The values in the table are not measured but calculated: maximum gap near the Fermi level, change in volume per atom and distance to the site's neighbours for 13 phosphorus-doped crystals that contain carbon, obtained with GFN1-xTB in tblite.

<table>
<tr><th>crystal</th><th>crystal structure</th><th>defect</th><th>max. gap near the Fermi level (eV)</th><th>change in volume (%)</th><th>mean distance to neighbours (Å)</th></tr>
<tr><td>Si5PbC6</td><td>P3m1</td><td>P-doped, cell of 36 atoms</td><td>0.828</td><td>3.743</td><td>2.24</td></tr>
<tr><td>Si2GeC3</td><td>P3m1</td><td>P-doped, cell of 24 atoms</td><td>0.863</td><td>−0.413</td><td>1.91</td></tr>
<tr><td>TiSi4C5</td><td>R3m</td><td>P-doped, cell of 40 atoms</td><td>0.881</td><td>−0.823</td><td>1.88</td></tr>
<tr><td>Si7SnC8</td><td>Cm</td><td>P-doped, cell of 32 atoms</td><td>1.197</td><td>3.385</td><td>2.26</td></tr>
<tr><td>Si4SnC5</td><td>P3m1</td><td>P-doped, cell of 40 atoms</td><td>1.279</td><td>2.591</td><td>2.23</td></tr>
<tr><td>SiC3</td><td>R3m</td><td>P-doped, −0.75% biaxial strain in the (0001) plane, cell of 28 atoms</td><td>1.330</td><td>2.510</td><td>1.95</td></tr>
<tr><td>SiGe5C6</td><td>P31m</td><td>P-doped, cell of 36 atoms</td><td>1.673</td><td>4.535</td><td>2.29</td></tr>
<tr><td>SiC7</td><td>P-43m</td><td>P-doped, cell of 32 atoms</td><td>2.048</td><td>4.848</td><td>1.98</td></tr>
<tr><td>SiC</td><td>wurtzite</td><td>P-doped, −0.75% biaxial strain in the (0001) plane, cell of 36 atoms</td><td>2.258</td><td>−0.076</td><td>1.85</td></tr>
<tr><td>Si5SnC6</td><td>P31m</td><td>P-doped, cell of 36 atoms</td><td>2.473</td><td>3.426</td><td>2.23</td></tr>
<tr><td>GeC</td><td>wurtzite</td><td>P-doped, cell of 48 atoms</td><td>2.817</td><td>0.221</td><td>1.85</td></tr>
<tr><td>GeC7</td><td>P-43m</td><td>P-doped, cell of 64 atoms</td><td>4.208</td><td>−0.435</td><td>1.74</td></tr>
<tr><td>C</td><td>diamond</td><td>P-doped, cell of 54 atoms</td><td>5.880</td><td>3.326</td><td>1.71</td></tr>
</table>

If we order the crystals by distance to the site's neighbours, the change in volume per atom mostly increases along the list as well. Not every pair follows this. Although P-doped Si2GeC3 has a larger distance to the site's neighbours than P-doped C (1.91 Å against 1.71 Å), its change in volume per atom is smaller (−0.413 % against 3.326 %). Of the crystals in the table, P-doped SiC7 has the largest change in volume per atom, 4.848 %, and P-doped TiSi4C5 the smallest, −0.823 %.